The following table collects the calculated shear modulus, bulk modulus and mean nearest-neighbour distance of 7 crystals of space group P6_3/mmc that contain sulfur. The calculations were carried out in GPAW at the PBEsol level.

```
crystal  shear modulus (GPa)  bulk modulus (GPa)  mean nearest-neighbour distance (Å)
Li2S                   24.28                  41                                 2.30
NaLiS2                  9.17                  33                                 2.43
NaLiS                  22.85                  33                                 2.58
KLiS                   20.96                  29                                 2.70
RbLiS                  19.14                  28                                 2.76
CsLiS                  17.25                  26                                 2.83
Cs2S                    7.61                  19                                 3.48
```

The mean nearest-neighbour distance ranges from 2.30 Å for Li2S to 3.48 Å for Cs2S. The bulk modulus and the mean nearest-neighbour distance tend to move in opposite directions across the table. Along NaLiS 2.58 Å, KLiS 2.70 Å, RbLiS 2.76 Å, CsLiS 2.83 Å, where only one element changes by descending one group of the periodic table, the mean nearest-neighbour distance increases at every step.